## Films with (101) faces: calculated mean nearest-neighbour distance and surface energy

Here we look at 10 films with (101) faces. Their mean nearest-neighbour distance and surface energy, given in the table, come from calculations with PET-OMat-S carried out in UPET.

```
crystal       crystal structure    film  mean nearest-neighbour distance (Å)  surface energy (J/m²)
SrCa(101)                P4/mmm  13.4 Å                                 3.98                   0.30
NiSi(101)                P4/mmm  10.1 Å                                 2.41                   0.68
Sm2TeO2(101)             I4/mmm   3.8 Å                                 2.36                   0.70
LaClO(101)               P4/nmm  14.2 Å                                 2.57                   0.73
KFe2As2(101)             I4/mmm   7.2 Å                                 2.53                   0.80
HfWO4(101)               P4/mmm  11.6 Å                                 2.16                   1.06
CoIrSi4(101)             P4/mmm   9.6 Å                                 2.33                   1.09
Sc2Sb(101)               P4/nmm  14.7 Å                                 2.95                   1.25
Zr2Zn(101)               I4/mmm   6.3 Å                                 2.96                   1.61
CoMo2(101)               I4/mcm   7.4 Å                                 2.44                   2.87
```

The surface energy ranges from 0.30 J/m² for SrCa(101) up to 2.87 J/m² for CoMo2(101). No clear connection between the mean nearest-neighbour distance and the surface energy can be read from these values. A similar mean nearest-neighbour distance does not guarantee a similar surface energy. For NiSi(101) and CoMo2(101) the mean nearest-neighbour distance is 2.41 Å and 2.44 Å, but the surface energy is 0.68 J/m² and 2.87 J/m².